This page gathers maximum gap near the Fermi level and change in volume per atom for 18 point defects in crystals that contain fluorine. None of these numbers are measured. They come from r2SCAN calculations run in VASP.

```
crystal,crystal structure,defect,max. gap near the Fermi level (eV),change in volume (%)
LiF,rock salt,"H-doped, cell of 54 atoms",8.31,0.08
Cs2SiF6,Fm-3m,"B-doped, cell of 36 atoms",7.50,-0.98
BaF2,fluorite,"Sr-doped, cell of 24 atoms",7.21,-2.27
CsF,rock salt,"Ba-doped, cell of 32 atoms",5.85,1.40
KNaMg2F6,P4/mmm,8.33% O,5.48,1.16
SrCa3F8,Pm-3m,6.25% O,4.58,0.59
Cs2NaYF6,Fm-3m,16.7% S,4.28,13.60
RbCdF3,cubic perovskite,"Ba-doped, cell of 40 atoms",3.84,1.44
BaClF,P4/nmm,"S-doped, cell of 24 atoms",3.70,0.61
RbCOF3,P2_1/c,"N-doped, cell of 24 atoms",3.70,1.34
BaIF,P4/nmm,25% S,3.13,-1.95
ZrMnF6,Fm-3m,"In-doped, cell of 32 atoms",2.94,-2.62
Cs2PtF6,P-3m1,16.7% Sr,2.42,-2.54
PbF2,fluorite,"Sb-doped, cell of 24 atoms",2.34,2.45
Al2GaF9,Cmmm,"S-doped, cell of 24 atoms",2.28,5.12
KIF4,I4/mcm,"Se-doped, cell of 24 atoms",2.00,-2.05
Cd2HgF6,P-3m1,"Cu-doped, cell of 36 atoms",1.43,-0.51
BaCdSbF,P4/nmm,25% Te,0.51,0.89
```

The maximum gap near the Fermi level ranges from 0.51 eV for BaCdSbF with 25% Te up to 8.31 eV for H-doped LiF. Knowing the change in volume per atom of one of these crystals tells you little about its maximum gap near the Fermi level.